Calculated density and volume per atom for 10 crystals of space group P-6m2. Method: r2SCAN+SOC. Code: unnamed code.

| crystal | density (g/cm³) | volume per atom (Å³) |
|---|---|---|
| NbMo3N4 | 8.89 | 10.2 |
| TaSiC2 | 8.21 | 11.8 |
| ZrHfN2 | 10.45 | 11.8 |
| TiTaC2 | 8.37 | 12.5 |
| Fe2SeS | 6.98 | 13.3 |
| InCu6Sn | 9.16 | 13.9 |
| W2P3 | 9.78 | 15.6 |
| Nb2P3 | 5.44 | 17.0 |
| InAu6Sn | 15.46 | 19.0 |
| La2BeSb2Te | 4.67 | 39.0 |

Largest value of density is for InAu6Sn (15.46 g/cm³). Smallest is for La2BeSb2Te (4.67 g/cm³). In this table, density does not track volume per atom in any visible way. For density we take the mean atomic mass and divide it by the volume per atom. In u and Å³, the factor 1.6605 converts this to g/cm³.